# Calculated density and mean nearest-neighbour distance of crystals that contain aluminium

Below are calculated values of density and mean nearest-neighbour distance for 9 crystals that contain aluminium. The calculations used PBEsol in VASP. Unlike the other columns, the mean atomic mass follows directly from the formula.

| crystal | structure | mean atomic mass (u) | density (g/cm³) | mean nearest-neighbour distance (Å) |
|---|---|---|---|---|
| Ta2AlGa | Pmmm | 114.65 | 11.75 | 2.79 |
| AlTlPN | Pmc2_1 | 69.09 | 6.36 | 2.11 |
| Al3Cu3Ru4 | C2/m | 67.59 | 8.75 | 2.51 |
| CeAl3NiPd | P6_3/mmc | 64.36 | 6.39 | 2.65 |
| Al4Ni2Mo3 | C222 | 57.02 | 6.77 | 2.54 |
| Al2GaIn2P5 | Imm2 | 50.82 | 3.80 | 2.40 |
| AlGa3SbN3 | P3m1 | 49.99 | 5.62 | 2.03 |
| Ti5NbAl2C4 | P3m1 | 36.19 | 4.79 | 2.23 |
| Li3AlGa2SO5 | P1 | 24.94 | 4.23 | 1.98 |

- A higher density usually goes with a larger mean nearest-neighbour distance here. This is a tendency, not a strict rule.
- Compare AlGa3SbN3 with Al2GaIn2P5. The density of AlGa3SbN3 is higher, at 5.62 g/cm³ versus 3.80 g/cm³. Its mean nearest-neighbour distance, at 2.03 Å versus 2.40 Å, is smaller all the same.
- The mean nearest-neighbour distance ranges from 1.98 Å for Li3AlGa2SO5 to 2.79 Å for Ta2AlGa.

Whether each of these crystals can be made is not shown by the calculations. Some are known only in theory.